Calculated band gap and net spin moment per atom for 11 crystals that contain iron are tabulated here. Method: HSE06, program: VASP. Before these runs, all structures were relaxed using r2SCAN. The mean atomic mass follows directly from the formula and is not a calculated value.

```
crystal	band gap (eV)	net moment per atom (μB)	mean atomic mass (u)
LaFe3B4O12 (R32)	3.377	0.75	27
Hf2NbFeO8 (Cmm2)	3.365	0.42	53
AlFeO3 (R3c)	3.121	1.00	26
CdFe2O4 (I4_1/amd)	2.928	0.00	41
FePO4 (Cmcm)	2.449	0.83	25
Li3Fe3NiO8 (R-3m)	1.963	1.00	25
Na4FeO3 (Cc)	1.899	0.50	24
FeCu2GeSe4 (I-42m)	1.077	0.00	71
FeCu2SnSe4 (I-42m)	1.010	0.00	77
Sr2FeSnO6 (Fm-3m)	0.000	0.40	45
Sc2FeRuO6 (C2/m)	0.000	0.60	34
```

As a rule, though not without exceptions, a crystal with a larger net spin moment per atom has a lower mean atomic mass. AlFeO3 and Na4FeO3 run against this: AlFeO3 has the larger net spin moment per atom (1.00 μB against 0.50 μB), yet its mean atomic mass is higher, 26 u against 24 u.